Calculated defect formation energy and density of states near the Fermi level of germanium vacancies

This table gives defect formation energy and density of states near the Fermi level for 8 germanium vacancies. None of these values are measured. They come from PBEsol calculations carried out in the unnamed plane-wave code.

| crystal | crystal structure | defect | defect formation energy (eV) | DOS within 0.4 eV of the Fermi level (states/eV per atom) |
|---|---|---|---|---|
| Hf3Ge2 | P4/mbm | Ge vacancy, cell of 29 atoms | 1.537 | 0.711 |
| PdGe | Pnma | Ge vacancy, cell of 31 atoms | 1.573 | 0.296 |
| W5Ge3 | P6_3/mcm | Ge vacancy, cell of 31 atoms | 1.228 | 0.649 |
| Ti6SiGe2 | P-62m | Ge vacancy, cell of 53 atoms | 3.818 | 0.800 |
| Ge11Pb | P3m1 | Ge vacancy (site 5 of 11), cell of 47 atoms | 2.114 | 0.175 |
| ZnNi2Ge | Heusler | Ge vacancy, cell of 31 atoms | 1.704 | 0.544 |
| GeSb2Te4 | R-3m | Ge vacancy, cell of 27 atoms | 0.632 | 0.447 |
| Ag2GeO3 | Pmmn | Ge vacancy, cell of 23 atoms | 6.949 | 0.425 |

The defect formation energy is highest for the Ge vacancy in Ag2GeO3 (6.949 eV) and lowest for the Ge vacancy in GeSb2Te4 (0.632 eV). We see no clear trend connecting the density of states near the Fermi level to the defect formation energy here.